Calculations with PBE, run in VASP, gave the minimum direct gap and surface energy of 6 films that contain copper, which are listed in the table.

```
crystal          crystal structure   film  minimum direct gap (eV)  surface energy (J/m²)
AlIn2Cu3O6(010)               C2/m  9.6 Å                     0.30                  0.941
Cu2O(111)                    Pn-3m  7.5 Å                     0.55                  0.757
ScCuTe2(11-20)                P3m1  6.3 Å                     0.62                  0.430
NaCuO2(100)                   C2/m  8.6 Å                     0.78                  0.231
LaInCu2O4(010)                C2/m  7.3 Å                     1.39                  0.549
CuAuI2(11-20)                 P3m1  4.4 Å                     1.67                  0.003
```

In this set, the minimum direct gap was largest for CuAuI2(11-20), with 1.67 eV, and smallest for AlIn2Cu3O6(010), with 0.30 eV. On the whole, the minimum direct gap was smaller where the surface energy was higher, although the tendency was not strict. Comparing LaInCu2O4(010) with ScCuTe2(11-20) went against the tendency: the surface energy of LaInCu2O4(010) was higher (0.549 J/m² against 0.430 J/m²), yet its minimum direct gap was larger (1.39 eV against 0.62 eV).